This covers 7 point defects in crystals that contain silver. The maximum atomic spin moment, distance to the site's neighbours and change in volume per atom in the table were all obtained from PBEsol calculations in VASP.

| crystal | crystal structure | defect | max. spin moment of an atom (μB) | mean distance to neighbours (Å) | change in volume (%) |
|---|---|---|---|---|---|
| FeAgO2 | R-3m | 14.3% Mn | 2.415 | 1.918 | 0.32 |
| AlAgO2 | P6_3/mmc | 12.5% Hg, +1% biaxial strain in the (0001) plane | 0.200 | 2.167 | 1.21 |
| NaAgF2 | Pm | 16.7% O | 0.447 | 2.325 | -0.76 |
| K3Ag3As2 | R-3m | Si-doped, cell of 32 atoms | 0.133 | 2.479 | -0.05 |
| CsRbAg4I6 | Amm2 | 8.33% Te | 0.343 | 2.658 | -0.81 |
| Al4Co2AgRu | R-3m | Ni-doped, cell of 32 atoms | 0.436 | 2.738 | 0.18 |
| GaAgTe2 | I-42d | Se-doped, cell of 32 atoms | 0.181 | 2.877 | 1.17 |

The change in volume per atom ranges from -0.81 % for CsRbAg4I6 with 8.33% Te up to 1.21 % for AlAgO2 with 12.5% Hg. As far as this table goes, the change in volume per atom doesn't follow the maximum atomic spin moment in any consistent way.